Volume per atom and density computed for crystals of space group P4/mmm

The table lists volume per atom and density for 10 crystals of space group P4/mmm, calculated with PBE in Quantum ESPRESSO. Mean atomic masses are obtained from the formulas, not from the calculations.

| crystal | volume per atom (Å³) | mean atomic mass (u) | density (g/cm³) |
|---|---|---|---|
| CoCuO2 | 9.67 | 39 | 6.63 |
| Ca2LiGaO4 | 12.32 | 28 | 3.72 |
| Sr2NbVO6 | 12.62 | 42 | 5.46 |
| Ti4Co5Pt | 13.08 | 68 | 8.65 |
| Ca2HfSnO6 | 13.64 | 47 | 5.76 |
| Sr2HfTaO6 | 13.81 | 63 | 7.58 |
| NaLaHf2O6 | 13.85 | 61 | 7.37 |
| BaHf2SnO6 | 14.61 | 71 | 8.06 |
| YGa5Co | 17.40 | 71 | 6.77 |
| NaLiSc2Se4 | 21.14 | 54 | 4.28 |

Of all entries, Ti4Co5Pt has the highest density, 8.65 g/cm³, and Ca2LiGaO4 the lowest, 3.72 g/cm³. The data show a tendency for a higher mean atomic mass to go with a higher density. NaLiSc2Se4 and CoCuO2 deviate from this tendency. NaLiSc2Se4 has the higher mean atomic mass of the two (54 u against 39 u), yet its density is lower than that of CoCuO2 (4.28 g/cm³ against 6.63 g/cm³). Although the atoms of NaLiSc2Se4 are heavier on average than those of CoCuO2, NaLiSc2Se4 has the lower density. Its atoms take up more room, 21.14 Å³ compared with 9.67 Å³, and this outweighs the higher mass. Another exception occurs for YGa5Co relative to Sr2HfTaO6. Mean atomic mass: 71 u for YGa5Co, 63 u for Sr2HfTaO6, so the mean atomic mass of YGa5Co is higher. Density: 6.77 g/cm³ for YGa5Co, 7.58 g/cm³ for Sr2HfTaO6, so the density of YGa5Co is lower. Density is mean atomic mass divided by volume per atom. For YGa5Co the volume per atom is 17.40 Å³, for Sr2HfTaO6 it is 13.81 Å³. The larger volume makes YGa5Co the less dense of the two, even with its heavier atoms.